Crystals of space group R-3m that contain selenium: calculated elastic constant C33 and Young's modulus

For 9 crystals of space group R-3m that contain selenium, the elastic constant C33 and Young's modulus were calculated with PET-OMAD-S using UPET and are given below. Mean atomic masses are obtained from the chemical formula, not from the calculations.

| crystal | mean atomic mass (u) | C33 (GPa) | Young's modulus (GPa) |
|---|---|---|---|
| LiMoSe2 | 65.2 | 117.25 | 85 |
| NaYSe2 | 67.5 | 57.46 | 61 |
| RbScSe2 | 72.1 | 82.13 | 63 |
| Mg7Te6Se | 72.5 | 87.69 | 77 |
| Y4Se3 | 84.6 | 108.91 | 85 |
| CdSn3Se4 | 98.1 | 75.16 | 54 |
| CaPb3Se2S2 | 110.5 | 72.21 | 67 |
| SrPb3Se2S2 | 116.4 | 67.69 | 66 |
| BaPb3Se2S2 | 122.6 | 63.99 | 62 |

As a tendency, the Young's modulus is higher for the crystals with a higher elastic constant C33. RbScSe2 does not follow this tendency: its elastic constant C33 is higher than that of CaPb3Se2S2 (82.13 GPa compared with 72.21 GPa), yet its Young's modulus is lower (63 GPa compared with 67 GPa). LiMoSe2 shows the highest elastic constant C33 in the table, 117.25 GPa, while NaYSe2 shows the lowest, 57.46 GPa.